For 9 crystals that contain gallium we have calculated the Young's modulus and mean nearest-neighbour distance with PBEsol, using the unnamed plane-wave code, and the results are collected in the following table.

```
crystal        structure  Young's modulus (GPa)  mean nearest-neighbour distance (Å)
Sc6GaN7             C2/m                    360                               2.2039
Al2GaN3           Cmc2_1                    288                               1.8987
Sc4AlGaIn4N10         Pm                    284                               2.2108
AlGa2Cu3O6          C2/m                    182                               1.8740
GaIr                Pnma                    139                               2.5413
GaNi           CsCl type                    132                               2.4882
AlGa2In3As6         P3m1                     79                               2.5075
Ga2InSb3           I-4m2                     66                               2.6850
GaIn3Te4            Cmmm                     50                               3.0195
```

The Young's modulus is highest for Sc6GaN7, where it reaches 360 GPa, and lowest for GaIn3Te4, where it comes to 50 GPa. We can see a general tendency here: where the mean nearest-neighbour distance is larger, the Young's modulus is mostly lower.

Looking closely, Sc6GaN7 and AlGa2Cu3O6 do not fit the pattern. The mean nearest-neighbour distance is 2.2039 Å for Sc6GaN7 and 1.8740 Å for AlGa2Cu3O6, while the Young's modulus is 360 GPa for Sc6GaN7 and 182 GPa for AlGa2Cu3O6, so the Young's modulus of Sc6GaN7 is higher. The 3 crystals that contain nitrogen have a mean Young's modulus of 311 GPa, while the remaining ones average 108 GPa.